Using PET-MAD-S 1.6 in UPET, we computed the density, Young's modulus, bulk modulus and volume per atom of 9 crystals that contain lanthanum. The table summarizes these results.

```
crystal,structure,density (g/cm³),Young's modulus (GPa),bulk modulus (GPa),volume per atom (Å³)
La2Al3Ga3PdPt3,P3m1,9.430,135.1,105,18.48
LaYCF,R3m,5.943,124.0,74,18.08
Li4La4SiGe5,Cm,5.335,94.7,57,21.67
La2Be3As4,P-6m2,4.615,74.3,63,24.17
NaLaZn2Cd2P4,Pm,4.954,73.2,59,21.50
LaTe,CsCl type,7.195,57.3,53,30.75
LaSiGe,P2/c,5.894,53.6,64,22.50
LaSeBr,Pnma,5.895,46.1,44,27.96
LaPdRuSn2,I-4m2,8.598,31.9,86,22.55
```

- The Young's modulus spans from 31.9 GPa for LaPdRuSn2 to 135.1 GPa for La2Al3Ga3PdPt3.
- We observe an inverse trend between the volume per atom and the Young's modulus. Exceptions may occur.
- LaTe and LaPdRuSn2 run against this trend. LaTe has the larger volume per atom (30.75 Å³ against 22.55 Å³). Yet its Young's modulus is higher (57.3 GPa against 31.9 GPa).